The minimum direct gap and ionisation energy given below were computed for 9 sheets that contain oxygen at the HSE06@PBE level, with GPAW 26.7.0 used for all runs. Prior to these calculations, the geometries were relaxed using another method, PBEsol.

| crystal | minimum direct gap (eV) | ionisation energy (eV) |
|---|---|---|
| Mg2H2O3 | 4.23 | 5.1 |
| SrBiO2F | 2.12 | 5.3 |
| CdH2O2 | 3.86 | 5.7 |
| PdSeO3 | 3.01 | 6.5 |
| W3MoO8 | 2.63 | 6.8 |
| Na2SnH6O6 | 5.72 | 7.4 |
| SnSO4 | 5.58 | 8.8 |
| ZrHfO4 | 6.70 | 9.1 |
| ZrMo2O8 | 5.19 | 10.0 |

The largest minimum direct gap in the table is found for ZrHfO4 (6.70 eV), and the smallest minimum direct gap for SrBiO2F (2.12 eV). Where a crystal has a higher ionisation energy than another, its minimum direct gap is in most cases larger as well. Exceptions exist, such as W3MoO8 compared with Mg2H2O3. The ionisation energy of W3MoO8 (6.8 eV) is higher than that of Mg2H2O3 (5.1 eV), but its minimum direct gap (2.63 eV) is smaller than 4.23 eV.